For 8 films with (11-20) faces I calculated the surface energy and mean nearest-neighbour distance with EAM, using LAMMPS. The results are in the table.

```
crystal         crystal structure   film  surface energy (J/m²)  mean nearest-neighbour distance (Å)
Cu2Ag(11-20)                P-3m1  6.7 Å                    1.3                               2.5415
Al(11-20)                     hcp  5.7 Å                    0.8                               2.6145
Mg(11-20)                    R-3m  9.6 Å                    0.4                               3.1240
AlCuAg2(11-20)               P3m1  8.5 Å                    1.2                               2.6630
NiPd(11-20)                  R-3m  8.1 Å                    1.8                               2.5490
AlCuAg(11-20)                P3m1  7.0 Å                    1.3                               2.6217
Al4Ag3(11-20)                 R3m  7.3 Å                    1.1                               2.7809
Ag(11-20)                    R-3m  7.2 Å                    1.1                               2.8068
```

On the whole, the surface energy is lower where the mean nearest-neighbour distance is larger. I note AlCuAg2(11-20) against Al(11-20) as an exception: the mean nearest-neighbour distance is 2.6630 Å vs. 2.6145 Å, so the mean nearest-neighbour distance of AlCuAg2(11-20) is larger, while its surface energy, 1.2 J/m², is higher than the 0.8 J/m² I get for Al(11-20). Mg(11-20) has the largest mean nearest-neighbour distance in the table, 3.1240 Å, and Cu2Ag(11-20) has the smallest mean nearest-neighbour distance, 2.5415 Å.